### Notes on maximum zone-centre phonon frequency without LO shift, minimum optical phonon frequency, volume per atom and density of crystals of two elements

I ran MACE-MPA-0 calculations in MACE for 12 crystals of two elements and collected their maximum zone-centre phonon frequency without LO shift, minimum optical phonon frequency, volume per atom and density in the table below.

| crystal | structure | max. phonon at Γ, no LO shift (cm⁻¹) | min. optical phonon at Γ (cm⁻¹) | volume per atom (Å³) | density (g/cm³) |
|---|---|---|---|---|---|
| W5Te8 | C2/m | 180 | -29.9 | 24.0 | 10.336 |
| ZnSb2 | Pa-3 | 153 | 10.6 | 25.5 | 6.718 |
| AuBi4 | P4/nbm | 82 | 12.3 | 30.0 | 11.446 |
| WPb2 | P6_222 | 126 | 37.8 | 22.2 | 14.925 |
| Al5Hg | P2/m | 238 | 40.6 | 17.8 | 5.209 |
| ZrTa2 | cubic Laves | 108 | 52.6 | 20.3 | 12.364 |
| NiPd | P-3m1 | 262 | 64.2 | 13.4 | 10.246 |
| ScIn3 | Cu3Au type | 178 | 83.5 | 23.3 | 6.929 |
| SiGe2 | I-4m2 | 335 | 91.2 | 22.2 | 4.324 |
| Si3Ge | R3m | 399 | 104.2 | 21.1 | 3.090 |
| SnO2 | Pbcn | 680 | 133.3 | 12.3 | 6.790 |
| NbMo2 | Fmmm | 218 | 140.8 | 16.4 | 9.588 |

NbMo2 has the highest minimum optical phonon frequency in the table, 140.8 cm⁻¹, and W5Te8 has the lowest minimum optical phonon frequency, -29.9 cm⁻¹. On the whole, the minimum optical phonon frequency is lower where the volume per atom is larger. SiGe2 and Al5Hg go against this. SiGe2 has the larger volume per atom of the two, 22.2 Å³ compared with 17.8 Å³, but its minimum optical phonon frequency, 91.2 cm⁻¹, is higher than the 40.6 cm⁻¹ of Al5Hg. Si3Ge and NiPd also go against the trend: Si3Ge has the larger volume per atom (21.1 Å³ against 13.4 Å³), yet its minimum optical phonon frequency is higher, 104.2 cm⁻¹ against 64.2 cm⁻¹ for NiPd.

For the phonons I wrote imaginary frequencies as negative values. If a structure has even one of these, it is not stable in the form given.